UPET was used with PET-OMat-S to calculate volume per atom and elastic constant C11. The calculations cover 9 crystals that contain potassium. The table below gives the results.

| crystal | volume per atom (Å³) | C11 (GPa) |
|---|---|---|
| K2NbVO6 (P4/mmm) | 12.459 | 349.4 |
| KMgF3 (cubic perovskite) | 13.313 | 122.3 |
| Rb2KScF6 (Fm-3m) | 19.328 | 69.5 |
| KLaCl4 (R-3m) | 31.000 | 41.1 |
| K2InAuI6 (P4/mmm) | 42.057 | 37.8 |
| KNa2As (Heusler) | 25.816 | 31.9 |
| K5Sr2Bi3 (I4/mmm) | 45.385 | 25.5 |
| KMg7 (P-6m2) | 26.475 | 20.0 |
| K3In3Bi2 (P-6m2) | 39.470 | 18.4 |

The highest elastic constant C11 in the table is that of K2NbVO6, 349.4 GPa. The lowest is that of K3In3Bi2, 18.4 GPa. Sorting by volume per atom gives a rough picture of the elastic constant C11. Crystals with a larger volume per atom mostly have a lower elastic constant C11. Compare K2InAuI6 with KMg7. The volume per atom is 42.057 Å³ for K2InAuI6 and 26.475 Å³ for KMg7, so it is larger for K2InAuI6. The elastic constant C11 is 37.8 GPa for K2InAuI6 and 20.0 GPa for KMg7, which is higher for K2InAuI6.